# Calculated density, band gap and lattice parameter a of crystals of space group F-43m that contain oxygen

Calculations with PBEsol in Quantum ESPRESSO were performed for 14 crystals of space group F-43m that contain oxygen, and the resulting density, band gap and lattice parameter a are collected in the table below.

```
crystal     density (g/cm³)  band gap (eV)  a (Å)
MgGa4CdO8             5.868            2.3  8.505
AlGaOs4O8            10.654            0.0  8.502
Ti4FeCoO8             4.947            0.0  8.354
BaPbSO6               5.729            0.0  8.183
BaLaPbPO6             7.524            2.8  8.137
MgAl4CuO8             4.044            0.0  8.102
BaCaScTaO6            6.239            3.1  8.100
ZnAl4CuO8             4.569            0.0  8.095
BaSrZrVO6             5.970            0.0  8.017
KCaNbSnO6             4.994            3.5  8.013
SrHfTiPbO6            7.984            2.6  8.007
KSrTaNbO6             6.466            0.0  7.990
SrCaScGeO6            4.750            0.0  7.815
BaSrFeCuO6            6.331            0.0  7.730
```

Within this table, the band gap gives no clear indication of the lattice parameter a. The 5 crystals that contain strontium have a mean lattice parameter a of 7.912 Å, the others one of 8.221 Å. In this set, the lattice parameter a is largest for MgGa4CdO8 and smallest for BaSrFeCuO6, with values of 8.505 Å and 7.730 Å.